Each row of the table is one of 7 crystals of space group P6_3/mmc. The columns give the elastic constant C11 and bulk modulus. All entries were obtained with r2SCAN+D3(BJ) in the unnamed plane-wave code.

| crystal | C11 (GPa) | bulk modulus (GPa) |
|---|---|---|
| NbTe2 | 100 | 36.9 |
| NbSe2 | 151 | 46.2 |
| TaSe2 | 169 | 48.8 |
| MoSe2 | 186 | 51.5 |
| WSe2 | 204 | 53.5 |
| NbS2 | 183 | 53.5 |
| MoS2 | 234 | 59.7 |

MoS2 has the highest bulk modulus of the table, 59.7 GPa. NbTe2 has the lowest, 36.9 GPa. In most pairs of crystals, the one with the higher elastic constant C11 also has the higher bulk modulus. An exception appears with MoSe2 and NbS2. With 186 GPa, MoSe2 has the higher elastic constant C11, while NbS2 has 183 GPa. The bulk modulus of MoSe2, 51.5 GPa, is lower than the 53.5 GPa of NbS2. Split the table into the 3 crystals that contain niobium and the others. The mean bulk modulus is 45.5 GPa in the first group. It is 53.4 GPa in the second.